**The density of states near the Fermi level and Fermi velocity of crystals that contain tellurium**

Listed below are 10 crystals that contain tellurium together with their density of states near the Fermi level and Fermi velocity, as calculated with LDA using Elk. Before these calculations, all structures were relaxed with PBEsol. The column with the mean atomic mass is derived from the formula and not from any calculation.

```
crystal,DOS within 0.2 eV of the Fermi level (states/eV per atom),mean atomic mass (u),mean Fermi velocity (×10⁵ m/s)
TiTe (NiAs type),0.68,87.7,2.5
ScTe (NiAs type),0.79,86.3,3.4
NbTeF2 (P4/mmm),0.56,64.6,4.7
TaTeF2 (P4/mmm),0.51,86.6,5.0
CdTe (NiAs type),0.23,120.0,5.0
InPbTe2 (P4/mmm),0.41,144.3,5.6
PdTe (NiAs type),0.51,117.0,5.9
HgPbTeSe (R3m),0.30,153.6,6.0
In2TeS (P4/mmm),0.37,97.3,8.9
Ga2TeS (P4/mmm),0.32,74.8,9.3
```

The density of states near the Fermi level ranges from 0.23 states/eV per atom for CdTe to 0.79 states/eV per atom for ScTe. In general, a higher Fermi velocity goes with a lower density of states near the Fermi level, although the trend is not strict. The comparison of In2TeS with CdTe departs from the trend: the Fermi velocity is 8.9 ×10⁵ m/s for In2TeS and 5.0 ×10⁵ m/s for CdTe, but the density of states near the Fermi level is 0.37 states/eV per atom and 0.23 states/eV per atom, so In2TeS has the higher value.